The table gives calculated substitution energy, density of states near the Fermi level, distance to the site's neighbours and change in volume per atom for 14 point defects in crystals that contain cobalt. The calculations were done in VASP at the PBEsol level.

```
crystal     crystal structure                                                                defect  substitution energy (eV)  DOS within 0.4 eV of the Fermi level (states/eV per atom)  mean distance to neighbours (Å)  change in volume (%)
CoNiSi4                P4/mmm                                            Au-doped, cell of 24 atoms                       2.3                                                        0.2                            2.487                   4.2
CoP3                     Im-3                                            Cu-doped, cell of 32 atoms                       2.9                                                        0.2                            2.304                   1.5
CoNi3Si8                 Cmmm                                            Cu-doped, cell of 24 atoms                       2.0                                                        0.3                            2.385                   1.7
CoCuSi4                  R-3m  As-doped, +4.5% biaxial strain in the (0001) plane, cell of 24 atoms                       0.5                                                        0.3                            2.664                   0.5
Fe2CoNi3B6               Amm2                                            Cu-doped, cell of 24 atoms                       1.3                                                        0.5                            2.168                   0.8
Co2NiS4                spinel                                            In-doped, cell of 28 atoms                       1.0                                                        0.5                            2.412                   5.0
HfCo2Si2               I4/mmm                                            Ge-doped, cell of 25 atoms                       0.9                                                        0.6                            2.291                   0.8
FeCo                CsCl type                                            Ni-doped, cell of 32 atoms                       0.1                                                        0.8                            2.461                  -0.4
CrAlCo2               Heusler                                            Fe-doped, cell of 32 atoms                      -0.4                                                        0.8                            2.442                  -0.1
Co2B                   I4/mcm                                             P-doped, cell of 24 atoms                      -0.1                                                        1.1                            2.191                   2.8
CoNi                  WC type                                            Ir-doped, cell of 36 atoms                       0.2                                                        1.2                            2.496                   1.3
TaNbCo4                 F-43m                                            Zn-doped, cell of 24 atoms                       0.3                                                        1.4                            2.379                   1.1
TiNbCo4                 F-43m                                            Mo-doped, cell of 24 atoms                       0.7                                                        1.5                            2.737                  -0.7
NbCo2             cubic Laves                                            Ta-doped, cell of 24 atoms                      -0.2                                                        1.5                            2.781                   0.0
```

The 3 crystals that contain niobium have a mean density of states near the Fermi level of 1.5 states/eV per atom, compared with 0.6 states/eV per atom for the others. In general, the substitution energy goes down as the density of states near the Fermi level goes up, although not in every case. One case that goes against this is Mo-doped TiNbCo4 compared with Fe-doped CrAlCo2. With a density of states near the Fermi level of 1.5 states/eV per atom against 0.8 states/eV per atom, Mo-doped TiNbCo4 has the higher density of states near the Fermi level, but its substitution energy of 0.7 eV is higher than the -0.4 eV of Fe-doped CrAlCo2.